### Density of states near the Fermi level and mean nearest-neighbour distance for a set of crystals that contain gold

The table lists 14 crystals that contain gold with their density of states near the Fermi level and mean nearest-neighbour distance. All values were calculated with PBEsol in VASP.

\begin{tabular}{lrrr}
\hline
crystal & structure & DOS within 0.2 eV of the Fermi level (states/eV per atom) & mean nearest-neighbour distance (Å) \\
\hline
AuSn & Cmmm & 0.44 & 2.99 \\
LaAuSi & P6\_3mc & 0.51 & 2.74 \\
Au3Si & Fm-3m & 0.18 & 2.79 \\
In2AgAuSn6 & C2 & 0.40 & 2.85 \\
In4Au & I4\_1/a & 0.41 & 2.85 \\
Mn2CoAuGe2 & P-6m2 & 0.81 & 2.45 \\
AgAu3Sn4 & R3 & 0.44 & 2.84 \\
In3Ni4Au & P-6m2 & 1.07 & 2.56 \\
In3Au2Sb & R3m & 0.37 & 2.83 \\
CuAu2 & P-3m1 & 0.28 & 2.66 \\
LiGaAu & half-Heusler & 0.43 & 2.60 \\
La3Au & P6\_3/mmc & 1.25 & 3.19 \\
InAg3Au & R3m & 0.28 & 2.87 \\
AuSn4 & I4\_1/a & 0.49 & 2.88 \\
\hline
\end{tabular}

The mean nearest-neighbour distance does not follow the density of states near the Fermi level in any clear way here.